# Table of ionisation energy, electron affinity and minimum direct gap for films with (11-20) faces

For each of 12 films with (11-20) faces, the table gives the ionisation energy, electron affinity and minimum direct gap as calculated with r2SCAN+D4 in VASP. The geometries come from a prior relaxation carried out with r2SCAN.

```
crystal	crystal structure	film	ionisation energy (eV)	electron affinity (eV)	minimum direct gap (eV)
Cs2O(11-20)	R-3m	6.2 Å	2.308	1.2	1.11
SiC(11-20)	wurtzite	9.2 Å, H-capped	5.258	2.0	3.25
BaMgC2O6(11-20)	R-3m	10.1 Å	6.877	2.4	4.50
SrZn2N2(11-20)	P-3m1	7.1 Å	3.441	2.8	0.63
MgTe(11-20)	wurtzite	13.8 Å	6.157	2.9	3.28
MgS2(11-20)	R-3m	5.9 Å	5.000	3.6	1.74
MgCdS2(11-20)	R3m	8.1 Å	6.538	3.6	2.90
GaInP2(11-20)	P3m1	8.0 Å	5.646	3.7	2.13
GaAs(11-20)	wurtzite	10.2 Å	5.354	3.8	1.66
Ga2AsN(11-20)	P3m1	7.1 Å	5.180	4.3	0.88
Hg2TeS(11-20)	R3m	8.8 Å	5.394	4.4	0.99
SbAs(11-20)	R3m	6.1 Å	5.070	4.5	0.96
```

Crystals with a larger minimum direct gap mostly have a higher ionisation energy as well. Against this trend, Cs2O(11-20) has an ionisation energy of 2.308 eV, which is lower than the 5.180 eV of Ga2AsN(11-20), although its minimum direct gap of 1.11 eV is larger than the 0.88 eV of Ga2AsN(11-20). Crystals that contain magnesium (4 of them) average 3.10 eV in minimum direct gap, while the others average 1.45 eV. At the top of the minimum direct gap range is BaMgC2O6(11-20) with 4.50 eV, and at the bottom is SrZn2N2(11-20) with 0.63 eV.